Calculated elastic constant C12, transverse speed of sound, Poisson's ratio and lattice parameter a for crystals of space group Fd-3m

The table lists the elastic constant C12, transverse speed of sound, Poisson's ratio and lattice parameter a of 9 crystals of space group Fd-3m, calculated with PET-MAD-S 1.6+D3(BJ) in UPET 0.3.1.

```
crystal  C12 (GPa)  transverse speed of sound (km/s)  Poisson's ratio  a (Å)
AgNbO3          90                              2.85           0.3195  10.39
TaAgO3          94                              2.80           0.2908  10.38
AgSbO3         103                              3.21           0.2893  10.27
VAgO3          138                              2.49           0.3913   9.82
Sn3N4          146                              3.72           0.2704   9.01
Ge3N4          167                              5.11           0.2101   8.18
Zr3N4          171                              4.08           0.3083   9.10
AgPO3          175                              3.95           0.3064   9.16
Si3N4          176                              8.02           0.1583   7.70
```

The lattice parameter a and the Poisson's ratio tend to rise together: a larger lattice parameter a usually comes with a higher Poisson's ratio. AgSbO3 and Zr3N4 go against this tendency. AgSbO3 has the larger lattice parameter a (10.27 Å against 9.10 Å), yet its Poisson's ratio is lower: 0.2893 against 0.3083. VAgO3 has the highest Poisson's ratio in the table, 0.3913, and Si3N4 has the lowest Poisson's ratio, 0.1583. The mean Poisson's ratio is 0.3195 among the 5 crystals that contain oxygen and 0.2368 among the rest. The Poisson's ratio increases at every step of the series Si3N4 0.1583, Ge3N4 0.2101, Sn3N4 0.2704, where only one element changes down a group.